For 10 crystals of space group I-4m2, the elastic constant C33, volume per atom and formation energy listed here were obtained from calculations with PET-OMat-S, carried out in UPET 0.3.1.

```
crystal      C33 (GPa)  volume per atom (Å³)  formation energy (eV/atom)
Zn3TeS2           78.5                23.126                      -0.654
Ga7SbAs6          89.5                24.678                      -0.292
RbFeNiAs2         43.5                21.069                      -0.350
Ge3SnPb2          58.0                32.292                       0.187
TaCoNiSi2        318.9                12.820                      -0.489
AlCuAg2          137.0                15.540                      -0.050
SrNiCuAs2         93.7                18.327                      -0.577
CoNiCu2          225.6                11.283                       0.116
YAl2Ga4AsN8      193.9                12.742                      -0.558
Er2H2C            92.9                20.967                      -0.228
```

- The highest elastic constant C33 in the table belongs to TaCoNiSi2 (318.9 GPa). The lowest is that of RbFeNiAs2 (43.5 GPa).
- Taken as a whole, the table shows a lower elastic constant C33 for crystals whose volume per atom is larger.
- The tendency does not hold for Ga7SbAs6 and RbFeNiAs2. With a volume per atom of 24.678 Å³, Ga7SbAs6 lies above RbFeNiAs2 at 21.069 Å³, yet the elastic constant C33 of Ga7SbAs6 is higher, with 89.5 GPa against 43.5 GPa.